# Band gap and refractive index of crystals that contain sulfur

For 8 crystals that contain sulfur, the table gives the band gap and refractive index as calculated with PBEsol in the unnamed plane-wave code.

\begin{tabular}{lrr}
\hline
crystal & band gap (eV) & long-wavelength refractive index \\
\hline
Na4SeSO8 (F222) & 3.8 & 1.547 \\
ZnBeS2 (I-42d) & 3.0 & 2.405 \\
Li2Ga2SeS3 (C2) & 2.7 & 2.301 \\
GeS2 (I-42d) & 2.4 & 2.476 \\
Sr2MgS3 (P-3m1) & 2.3 & 2.288 \\
Li2CdGeS4 (Pmn2\_1) & 2.3 & 2.253 \\
KInS2 (I4/mcm) & 2.2 & 2.269 \\
Sr3SeS2 (P-3m1) & 2.1 & 2.245 \\
\hline
\end{tabular}

The band gap ranges from 2.1 eV for Sr3SeS2 to 3.8 eV for Na4SeSO8. For these crystals, the refractive index does not follow the band gap in any clear way.

Compared with measurement, band gaps from PBEsol are usually too small. Keep in mind that some of these crystals exist only on paper. Whether each of them can be made is not something these calculations tell us.